**Crystals that contain oxygen: computed band gaps**

The table lists band gaps for 13 crystals that contain oxygen, calculated at the revPBE level with SIESTA. All crystal structures are those relaxed with PBE before the present runs. Unlike the other columns, the mean atomic mass follows directly from the formula.

| crystal | structure | mean atomic mass (u) | band gap (eV) |
|---|---|---|---|
| TiVO4 | P2_1/c | 27.1 | 0.0 |
| Ba2MnNiO6 | P4/mmm | 48.4 | 0.0 |
| La2LuAlO6 | P3m1 | 57.6 | 2.5 |
| TiNbO4 | I-4m2 | 34.1 | 0.0 |
| TiO2 | C2/m | 26.6 | 2.7 |
| Si2SnPbO8 | Pmmm | 42.5 | 0.0 |
| Al3GaO6 | R3 | 24.7 | 4.6 |
| ScZn2Al3O8 | Cm | 27.5 | 3.0 |
| MnGa2O4 | spinel | 36.9 | 1.1 |
| ZrHf3O8 | P-1 | 62.9 | 4.4 |
| NaNbO2 | P6_3/mmc | 37.0 | 1.5 |
| Ta2O5 | Cmmm | 63.1 | 2.1 |
| LiTi2BiO6 | P4/mmm | 40.8 | 2.0 |

No clear link between band gap and mean atomic mass appears among these crystals. Averaged over the 3 crystals that contain aluminium, the band gap is 3.4 eV, compared with 1.4 eV for the rest.